**Summary of density and volume per atom for crystals of space group Cmmm**

For 7 crystals of space group Cmmm we calculated the density and volume per atom with PBE, running VASP, and the results are summarised below. The mean atomic mass follows from the formula alone and needs no calculation.

| crystal | mean atomic mass (u) | density (g/cm³) | volume per atom (Å³) |
|---|---|---|---|
| Si3Ge2 | 46 | 3.26 | 23.38 |
| LiC2 | 10 | 1.30 | 13.21 |
| Ge2F3 | 40 | 4.37 | 15.38 |
| GaBiSe4 | 99 | 6.11 | 26.93 |
| BaZr2O3 | 61 | 5.73 | 17.77 |
| Sn3PbS4 | 86 | 5.62 | 25.56 |
| Be2Se | 32 | 3.95 | 13.59 |

Of these crystals, GaBiSe4 has the largest volume per atom, at 26.93 Å³, whilst LiC2 has the smallest volume per atom, at 13.21 Å³. Crystals with a higher mean atomic mass tend to have a larger volume per atom as well. Not every pair fits. BaZr2O3 has a mean atomic mass of 61 u and Si3Ge2 one of 46 u, yet the volume per atom of BaZr2O3 (17.77 Å³) is smaller than that of Si3Ge2 (23.38 Å³).